This table collects 8 films with (001) faces together with their ionisation energy, minimum direct gap and electron affinity. The values come from calculations with HSE06@PBE, run in GPAW 26.7.0. Before these calculations, the crystal structures had been relaxed with a different method, LDA.

```
crystal       crystal structure                   film  ionisation energy (eV)  minimum direct gap (eV)  electron affinity (eV)
PbS(001)              rock salt                 14.6 Å                   4.355                    1.020                   3.335
Ba2SnO4(001)             I4/mmm                 19.8 Å                   5.011                    4.185                   0.904
SiGe(001)                  Pmma       11.0 Å, H-capped                   5.088                    1.729                   3.360
Na4Br2O(001)             I4/mmm                 14.5 Å                   5.426                    3.770                   1.656
Ta2O5(001)                 C2/m                 13.8 Å                   7.613                    4.242                   3.612
TaNO(001)                P2_1/c                  7.6 Å                   7.629                    3.162                   4.483
AlGaO3(001)                C2/m                 22.0 Å                   8.143                    3.592                   4.657
SiO2(001)                     –  9 Å, O at the surface                   9.265                    5.696                   3.621
```

The highest ionisation energy belongs to SiO2(001) (9.265 eV), and the lowest to PbS(001) (4.355 eV). As a general tendency, the ionisation energy is higher where the electron affinity is larger. Here is one case that does not fit: the electron affinity is 3.335 eV for PbS(001) and 0.904 eV for Ba2SnO4(001), while the ionisation energy is 4.355 eV for PbS(001) and 5.011 eV for Ba2SnO4(001), so PbS(001) has the lower ionisation energy of the two.